**Drude plasma energy, maximum zone-centre phonon frequency without LO shift and density of states near the Fermi level of crystals of three elements**

This data set holds 7 crystals of three elements with their Drude plasma energy, maximum zone-centre phonon frequency without LO shift and density of states near the Fermi level, all calculated with PBE using VASP.

```
crystal            Drude plasma energy (eV)  max. phonon at Γ, no LO shift (cm⁻¹)  DOS within 0.2 eV of the Fermi level (states/eV per atom)
HfTi2C3 (P-3m1)                         3.6                                 680.1                                                        0.1
ZrTaSi2 (R-3m)                          4.3                                 360.8                                                        0.6
Ti2AlCu (Pmmm)                          4.5                                 330.5                                                        1.0
Al2NiW (Heusler)                        5.6                                 299.2                                                        0.8
TaWMo2 (Heusler)                        7.3                                 227.6                                                        0.4
Al2CuAg (R3m)                           7.5                                 324.1                                                        0.3
MgInAg2 (Heusler)                       7.5                                 187.7                                                        0.2
```

A higher Drude plasma energy tended to go with a lower maximum zone-centre phonon frequency without LO shift in this table. An example that did not follow was Al2CuAg against TaWMo2. The Drude plasma energy was 7.5 eV for Al2CuAg and 7.3 eV for TaWMo2, yet the maximum zone-centre phonon frequency without LO shift of Al2CuAg (324.1 cm⁻¹) was higher than that of TaWMo2 (227.6 cm⁻¹). Of all entries, HfTi2C3 had the highest maximum zone-centre phonon frequency without LO shift, at 680.1 cm⁻¹, and MgInAg2 the lowest, at 187.7 cm⁻¹.